The table collects PBEsol results from Quantum ESPRESSO for the net spin moment per atom and band gap of 10 crystals that contain fluorine.

\begin{tabular}{lrr}
\hline
crystal & net moment per atom (μB) & band gap (eV) \\
\hline
TiF2 (fluorite) & 0.67 & 0.180 \\
LiTlNiF4 (I4mm) & 0.29 & 0.630 \\
FeF3 (R-3c) & 1.25 & 0.216 \\
Li2MnF4 (Cmmm) & 0.71 & 1.963 \\
NaMnF3 (cubic perovskite) & 0.00 & 1.107 \\
TiCdH3F3 (Pmmm) & 0.05 & 0.000 \\
NaTlNiF4 (I4mm) & 0.29 & 0.628 \\
MnCrN2F2 (Cmm2) & 0.83 & 0.000 \\
Mn3CuF8 (P2/m) & 0.33 & 0.000 \\
KCoF3 (P4/mmm) & 0.00 & 0.000 \\
\hline
\end{tabular}

We find no clear connection between the net spin moment per atom and the band gap of these crystals.